## A look at outward shift of the neighbours, maximum shift of a host atom, maximum atomic spin moment and density of states near the Fermi level in point defects in crystals that contain manganese

The table below lists the outward shift of the neighbours, maximum shift of a host atom, maximum atomic spin moment and density of states near the Fermi level of 8 point defects in crystals that contain manganese, all calculated with PBE in the unnamed plane-wave code.

| crystal | crystal structure | defect | mean outward shift of neighbours (Å) | max. shift of a host atom (Å) | max. spin moment of an atom (μB) | DOS within 0.4 eV of the Fermi level (states/eV per atom) |
|---|---|---|---|---|---|---|
| V3Mn3Ga2N2 | P-4m2 | Mn-on-Ga antisite (next to 4 Mn and 8 V), cell of 40 atoms | -0.1 | 0.118 | 2.348 | 0.936 |
| Ta3Mn3Sb2 | Pmm2 | Ta-on-Sb antisite (site 1 of 2), cell of 32 atoms | -0.1 | 0.150 | 2.485 | 0.842 |
| MnFeNi | I4mm | Mn vacancy, cell of 53 atoms | 0.0 | 0.169 | 2.878 | 1.131 |
| MnFe7N2 | P4/mmm | Mn vacancy, cell of 39 atoms | 0.0 | 0.022 | 3.618 | 0.996 |
| Mn2HN | R-3m | H vacancy, cell of 27 atoms | 0.0 | 0.012 | 1.744 | 0.574 |
| MnHg | CsCl type | Hg-on-Mn antisite, cell of 32 atoms | 0.1 | 0.082 | 3.875 | 0.615 |
| LaMn2Si2 | I4/mmm | Si-on-Mn antisite, cell of 25 atoms | 0.1 | 0.113 | 2.110 | 0.691 |
| VMnO4 | Pmn2_1 | Mn vacancy, cell of 23 atoms | 0.1 | 0.360 | 2.297 | 0.254 |

The Mn vacancy in VMnO4 tops the list for maximum shift of a host atom with 0.360 Å, while the H vacancy in Mn2HN comes last with 0.012 Å. Whatever connection there may be between density of states near the Fermi level and maximum shift of a host atom, it does not show up in these numbers.